The table below holds the entropy at 298 K, elastic constant C13 and minimum optical phonon frequency of 9 crystals of space group I4/mmm. All values were calculated with PET-OMAD-S in UPET.

| crystal | entropy at 298 K (J/(K·mol of atoms)) | C13 (GPa) | min. optical phonon at Γ (cm⁻¹) |
|---|---|---|---|
| ScAg2 | 37.74 | 67.48 | 129.26 |
| SrPd2P2 | 33.63 | 86.56 | 88.45 |
| Zr2TaC3 | 18.39 | 76.81 | 152.55 |
| Zr2HfCN2 | 19.62 | 97.60 | 150.03 |
| TaNi3 | 29.63 | 162.80 | 165.73 |
| YAu2 | 45.40 | 78.00 | 80.98 |
| KCu2Se2 | 40.76 | 28.29 | 85.24 |
| CaNi2As2 | 35.24 | 69.61 | 39.90 |
| Ca2Bi | 42.31 | 15.22 | 52.46 |

The entropy at 298 K and the minimum optical phonon frequency tend to move in opposite directions across the table. The tendency does not hold for YAu2 and CaNi2As2: the entropy at 298 K of YAu2 is higher (45.40 J/(K·mol of atoms) against 35.24 J/(K·mol of atoms)), but its minimum optical phonon frequency, 80.98 cm⁻¹, is higher than that of CaNi2As2, 39.90 cm⁻¹. Of the crystals listed, YAu2 has the highest entropy at 298 K, at 45.40 J/(K·mol of atoms), and Zr2TaC3 the lowest entropy at 298 K, at 18.39 J/(K·mol of atoms).